For 9 crystals of space group C2/m, the formation energy and volume per atom were computed at the optB88-vdW level with SIESTA. The table gives the results.

| crystal | formation energy (eV/atom) | volume per atom (Å³) |
|---|---|---|
| Cd3Ag2Sn | 0.02 | 21.34 |
| Zr2TiSiO8 | -3.32 | 11.18 |
| ZrTi3O8 | -3.50 | 11.21 |
| IrTe2 | -0.09 | 25.57 |
| Ni3Sn2Bi2 | 0.02 | 20.24 |
| In3Ag2Sn | 0.08 | 24.00 |
| HfW3O8 | -2.49 | 11.70 |
| TaCu | 0.27 | 15.30 |
| HfTa3O8 | -3.11 | 12.14 |

At the top of the volume per atom range stands IrTe2 with 25.57 Å³. At the bottom stands Zr2TiSiO8 with 11.18 Å³. In most pairs of crystals, the one with the larger volume per atom also has the higher formation energy. IrTe2 and TaCu go against this tendency. IrTe2 has the larger volume per atom (25.57 Å³ against 15.30 Å³), yet its formation energy, -0.09 eV/atom, is lower than that of TaCu, 0.27 eV/atom. Crystals that contain oxygen (4 in the table) reach a mean volume per atom of 11.56 Å³, compared with 21.29 Å³ for the rest.